## Mean nearest-neighbour distance, formation energy and band gap of crystals that contain silicon

For 8 crystals that contain silicon, the mean nearest-neighbour distance, formation energy and band gap were calculated with PBE+D3(BJ) in VASP and collected in the table below. The mean atomic mass came from the formula alone and needed no calculation.

```
crystal    structure  mean nearest-neighbour distance (Å)  formation energy (eV/atom)  band gap (eV)  mean atomic mass (u)
Si3N4         P6_3/m                               1.7348                       -1.22          4.307                 20.04
SiGeF8          C2/m                               1.7242                       -2.60          4.166                 25.27
Si4SnC7          P-6                               1.6902                        0.46          0.240                 26.26
ZrSiGe2O8       Pmm2                               1.8476                       -2.11          2.440                 32.71
SiGe3C2O4         C2                               1.7851                       -0.93          1.711                 33.40
ZnSiPbS4         R3m                               2.4143                       -0.44          0.000                 61.27
SiPbN2          P3m1                               1.8867                       -0.18          0.833                 65.82
HfSiTe        P4/nmm                               2.7458                       -0.78          0.000                111.39
```

Si4SnC7 showed the highest formation energy in the table (0.46 eV/atom), while the lowest formation energy, -2.60 eV/atom, was found for SiGeF8. The table showed a tendency for crystals of higher formation energy to have a smaller band gap. Compared with HfSiTe, SiPbN2 had a higher formation energy, -0.18 eV/atom against -0.78 eV/atom, but a larger band gap, 0.833 eV against 0.000 eV, contrary to the tendency. The 3 crystals that contain germanium had a mean formation energy of -1.88 eV/atom, the others a mean of -0.43 eV/atom.

Calculations with PBE+D3(BJ) usually underestimate band gaps compared with measurement, so the values here were expected to be too small. These calculations gave no evidence on whether all the crystals can be made, and some are known only on paper.